**Crystals of space group P6_3/mmc that contain zinc: calculated volume per atom and lattice parameter c**

The table below lists volume per atom and lattice parameter c for 7 crystals of space group P6_3/mmc that contain zinc. All values were calculated with PBEsol in SIESTA.

<table>
<tr><th>crystal</th><th>volume per atom (Å³)</th><th>c (Å)</th></tr>
<tr><td>ZnWN2</td><td>9.808</td><td>10.776</td></tr>
<tr><td>TiZn2</td><td>14.231</td><td>8.003</td></tr>
<tr><td>MgZn2</td><td>15.339</td><td>8.260</td></tr>
<tr><td>Zn2Pb</td><td>18.921</td><td>9.136</td></tr>
<tr><td>LaZnSi</td><td>21.759</td><td>8.637</td></tr>
<tr><td>SrZnSi</td><td>23.043</td><td>8.830</td></tr>
<tr><td>BaZnSi</td><td>25.714</td><td>9.564</td></tr>
</table>

No clear trend links the volume per atom to the lattice parameter c within this table. ZnWN2 shows the largest lattice parameter c in the table, at 10.776 Å, while TiZn2 shows the smallest, at 8.003 Å.